The table holds the minimum direct gap and mean nearest-neighbour distance of 18 crystals that contain tin. All values are my own calculations with r2SCAN+rVV10, run in VASP 6.6.1.

```
crystal,minimum direct gap (eV),mean nearest-neighbour distance (Å)
HfSnO4 (Pmn2_1),3.1,2.06
ZnSn3O4 (Amm2),2.2,2.09
SnPb5O8 (P-1),3.0,2.13
SrSn3O4 (Cm),1.1,2.15
CdSnO2 (P4mm),1.2,2.18
SnO2 (fluorite),2.3,2.19
SnPb3O4 (I4mm),2.1,2.23
Pt2SnS6 (P-31m),1.6,2.41
PtSnSe2S2 (C2/m),1.2,2.48
GeSnSe2S2 (P2/m),0.9,2.51
Sn3SeS5 (P3m1),1.6,2.59
Sn8TeS7 (Cm),1.1,2.65
Ge2Sn2Te3Se (Pm),0.7,2.72
Sn3TeSe5 (R3),0.8,2.74
PbSnS2 (P3m1),1.1,2.74
GeSnTeS (R3m),0.5,2.77
GeSnTe2 (Pmn2_1),0.6,2.85
SnPb4TeS4 (R3m),0.5,2.97
```

Of all entries, SnPb4TeS4 comes out with the largest mean nearest-neighbour distance (2.97 Å), while HfSnO4 has the smallest (2.06 Å). On the whole, the minimum direct gap is smaller where the mean nearest-neighbour distance is larger.

Sn3SeS5 does not fit this: its mean nearest-neighbour distance is larger than that of SrSn3O4 (2.59 Å against 2.15 Å), yet its minimum direct gap is larger (1.6 eV against 1.1 eV). SnPb5O8 and SrSn3O4 are almost equal in mean nearest-neighbour distance, at 2.13 Å and 2.15 Å. Their minimum direct gaps, 3.0 eV and 1.1 eV, are not.